### Computed mean nearest-neighbour distance and band gap of single layers

Here are 21 single layers with their mean nearest-neighbour distance and band gap, calculated with r2SCAN using the unnamed plane-wave code.

```json
[
  {"crystal": "ZrSe3", "mean nearest-neighbour distance (Å)": 2.541, "band gap (eV)": 1.0},
  {"crystal": "PtSe2", "mean nearest-neighbour distance (Å)": 2.512, "band gap (eV)": 1.6},
  {"crystal": "InBiTe3", "mean nearest-neighbour distance (Å)": 2.993, "band gap (eV)": 0.0},
  {"crystal": "SiSnSe3S", "mean nearest-neighbour distance (Å)": 2.460, "band gap (eV)": 0.6},
  {"crystal": "V2ReMoSeS7", "mean nearest-neighbour distance (Å)": 2.361, "band gap (eV)": 0.6},
  {"crystal": "ZrSnS4", "mean nearest-neighbour distance (Å)": 2.560, "band gap (eV)": 0.7},
  {"crystal": "BaSr3I4F4", "mean nearest-neighbour distance (Å)": 2.828, "band gap (eV)": 5.1},
  {"crystal": "ZnGeSn2O4", "mean nearest-neighbour distance (Å)": 2.002, "band gap (eV)": 2.8},
  {"crystal": "BiSbBr2O2", "mean nearest-neighbour distance (Å)": 2.529, "band gap (eV)": 2.1},
  {"crystal": "CuI2", "mean nearest-neighbour distance (Å)": 2.547, "band gap (eV)": 0.0},
  {"crystal": "BaSrI2F2", "mean nearest-neighbour distance (Å)": 2.856, "band gap (eV)": 5.0},
  {"crystal": "TiNbS4", "mean nearest-neighbour distance (Å)": 2.458, "band gap (eV)": 0.0},
  {"crystal": "Ge2BrN", "mean nearest-neighbour distance (Å)": 2.153, "band gap (eV)": 1.1},
  {"crystal": "YGe2SbS5", "mean nearest-neighbour distance (Å)": 2.680, "band gap (eV)": 1.0},
  {"crystal": "Ti2WTe3Se3", "mean nearest-neighbour distance (Å)": 2.605, "band gap (eV)": 0.0},
  {"crystal": "PbI2", "mean nearest-neighbour distance (Å)": 3.256, "band gap (eV)": 2.9},
  {"crystal": "MgCdBr4", "mean nearest-neighbour distance (Å)": 2.711, "band gap (eV)": 4.1},
  {"crystal": "Nb2VMo3S12", "mean nearest-neighbour distance (Å)": 2.396, "band gap (eV)": 0.0},
  {"crystal": "Ga2Sb4Te9", "mean nearest-neighbour distance (Å)": 2.857, "band gap (eV)": 0.5},
  {"crystal": "MgGeSe3", "mean nearest-neighbour distance (Å)": 2.587, "band gap (eV)": 0.0},
  {"crystal": "AlIn5Te6", "mean nearest-neighbour distance (Å)": 2.766, "band gap (eV)": 1.9}
]
```

The largest mean nearest-neighbour distance belongs to PbI2 (3.256 Å), while ZnGeSn2O4 has the smallest (2.002 Å). The band gap and the mean nearest-neighbour distance don't seem to be related in any clear way here.